# Crystals of three elements: computed mean nearest-neighbour distance, Fermi velocity and density of states near the Fermi level

For 10 crystals of three elements, the mean nearest-neighbour distance, Fermi velocity and density of states near the Fermi level were obtained from vdW-DF3-opt1 calculations carried out in Quantum ESPRESSO, and the results are compiled below.

| crystal | structure | mean nearest-neighbour distance (Å) | mean Fermi velocity (×10⁵ m/s) | DOS within 0.2 eV of the Fermi level (states/eV per atom) |
|---|---|---|---|---|
| PdRuO2 | R-3m | 2.02 | 3.2 | 0.8 |
| Sc2GeS | R-3m | 2.65 | 4.5 | 0.3 |
| LaAlGe | P-6m2 | 2.75 | 3.9 | 0.2 |
| LaAlGa | P-6m2 | 2.78 | 4.0 | 0.6 |
| CuPd2Sn | P4/mmm | 2.77 | 6.8 | 0.4 |
| CoPdO2 | R-3m | 1.91 | 4.7 | 0.2 |
| TaAlNi2 | Heusler | 2.57 | 3.6 | 0.6 |
| Sc2GeSe | R-3m | 2.70 | 5.2 | 0.2 |
| ZrCuN2 | P3m1 | 2.01 | 2.5 | 0.9 |
| HfAlNi2 | Heusler | 2.61 | 3.9 | 0.7 |

A broad inverse correlation between density of states near the Fermi level and Fermi velocity is observed, with a higher density of states near the Fermi level mostly going together with a lower Fermi velocity. This tendency is not followed by CuPd2Sn and LaAlGe. Although the density of states near the Fermi level of CuPd2Sn is higher (0.4 states/eV per atom against 0.2 states/eV per atom), its Fermi velocity of 6.8 ×10⁵ m/s is higher than the 3.9 ×10⁵ m/s of LaAlGe. The highest Fermi velocity is found for CuPd2Sn (6.8 ×10⁵ m/s), the lowest for ZrCuN2 (2.5 ×10⁵ m/s).